For 9 crystals of two elements, the longitudinal speed of sound, Young's modulus, transverse speed of sound and bulk modulus given here come from MEAM calculations run in LAMMPS 22 Jul 2025.

```
crystal,longitudinal speed of sound (km/s),Young's modulus (GPa),transverse speed of sound (km/s),bulk modulus (GPa)
Cr5Co (Cmmm),6.21,206.0,3.210,188
YMg (P-6m2),4.49,53.1,2.514,39
Ti7V (P-6m2),6.01,112.8,3.002,113
MgAl (WC type),6.15,60.2,3.287,50
Li5Mg3 (Cmmm),5.36,27.4,3.161,17
AlPt (P2_13),5.01,199.6,2.412,220
Cr5Ni (Cmmm),6.81,291.7,3.947,192
Ti3Ni5 (Amm2),5.54,154.2,2.879,139
ZrAg (P4/nmm),4.14,79.4,1.870,103
```

A higher transverse speed of sound generally goes with a higher longitudinal speed of sound across these crystals. The tendency does not hold for YMg and AlPt. With a higher transverse speed of sound (2.514 km/s against 2.412 km/s), YMg still has a lower longitudinal speed of sound (4.49 km/s against 5.01 km/s). Among these crystals, the highest longitudinal speed of sound belongs to Cr5Ni and the lowest longitudinal speed of sound to ZrAg.